## Computed shear modulus and elastic constant C11 for a set of crystals that contain aluminium

For 9 crystals that contain aluminium, the table reports the shear modulus and elastic constant C11. All entries come from PET-OMat-S calculations that we run in UPET.

| crystal | shear modulus (GPa) | C11 (GPa) |
|---|---|---|
| CsSrAl7Ge (P4mm) | 14 | 68.5 |
| Y2AlCo2As (P4mm) | 40 | 119.2 |
| Al4GaP5 (I-4) | 48 | 134.8 |
| TaAl2Ni (I-4m2) | 49 | 201.9 |
| ZrAlC2 (R-3m) | 66 | 335.1 |
| AlGaInN3 (P4mm) | 88 | 445.1 |
| Al2FeRuO6 (R3) | 89 | 327.7 |
| ScTiAl2O6 (P-3m1) | 100 | 318.3 |
| Al5Rh4Ru (P4/m) | 113 | 345.6 |

The elastic constant C11 and the shear modulus follow a common trend: where the elastic constant C11 is higher, the shear modulus is usually higher too. Compared with ScTiAl2O6, ZrAlC2 has a higher elastic constant C11 (335.1 GPa against 318.3 GPa), yet a lower shear modulus (66 GPa against 100 GPa), contrary to the trend. The table spans shear modulus values between 14 GPa, for CsSrAl7Ge, and 113 GPa, for Al5Rh4Ru.